For 14 crystals of space group Cm, the estimated Vickers hardness and bulk modulus were calculated with PET-OMAD-S+D3(BJ), using UPET. The results are gathered in the table below. Unlike the other columns, the mean atomic mass does not come from the calculations but from the formula of each crystal.

```
crystal        estimated Vickers hardness (GPa)  bulk modulus (GPa)  mean atomic mass (u)
Ge3C5                                      22.9              207.36                 34.74
Al3GaB2N6                                  21.3              238.53                 21.36
Al5GaP4N2                                   7.8              106.55                 29.71
Al4GaP5                                     6.5               86.98                 33.25
Ga6SbAsP4                                   6.4               75.21                 61.58
Al4Ga2AsP5                                  6.4               83.71                 39.76
Al5GaAs2P4                                  5.9               82.00                 39.86
Al6SbAsP4                                   5.8               78.51                 40.21
Ga4In2AsP5                                  5.5               75.81                 61.53
Al3Ga2InAs3P3                               5.5               75.47                 54.41
Ga5SbAs4                                    5.5               65.36                 77.01
Al5In2As6P                                  4.9               70.20                 60.36
Ga2In2SbAsP2                                4.1               62.64                 78.46
AlGaInSb3                                   3.6               51.95                 96.13
```

Of all the crystals listed, Al3GaB2N6 has the highest bulk modulus, at 238.53 GPa. The lowest bulk modulus belongs to AlGaInSb3, at 51.95 GPa. There is a tendency in the table for the mean atomic mass to be lower where the bulk modulus is higher. We should not read too much into this tendency. For Ge3C5 the bulk modulus is 207.36 GPa and for Al5GaP4N2 it is 106.55 GPa, so Ge3C5 has the higher bulk modulus. Its mean atomic mass, however, is higher, at 34.74 u against 29.71 u. The mean bulk modulus is 74.32 GPa for the 9 crystals that contain arsenic, and 138.27 GPa for those that do not.